Calculations with PBEsol in VASP supply the elastic constant C44 and volume per atom of the 9 crystals that contain phosphorus gathered in the following table.

| crystal | C44 (GPa) | volume per atom (Å³) |
|---|---|---|
| TaVMoP3 (P3m1) | 201.77 | 14.2 |
| NaPN2 (I-42d) | 117.08 | 10.8 |
| Ga3CuP2S2 (P-4m2) | 56.06 | 19.2 |
| Al2GaAsP2 (P3m1) | 39.64 | 21.1 |
| HgP2 (P4_32_12) | 36.22 | 22.6 |
| SrCd2P2 (P-3m1) | 33.00 | 23.2 |
| Rb2Au6P2IBr (P3m1) | 9.93 | 29.7 |
| RbMg4As2P (P4/mmm) | 7.35 | 24.9 |
| LuAlP2 (P3m1) | 3.88 | 24.3 |

Between NaPN2 and Rb2Au6P2IBr lies the full spread in volume per atom, from 10.8 Å³ to 29.7 Å³. A higher elastic constant C44 is, for the most part, accompanied by a smaller volume per atom. For Rb2Au6P2IBr, the elastic constant C44 of 9.93 GPa exceeds the 3.88 GPa of LuAlP2, yet its volume per atom is larger, 29.7 Å³ against 24.3 Å³, contrary to the trend.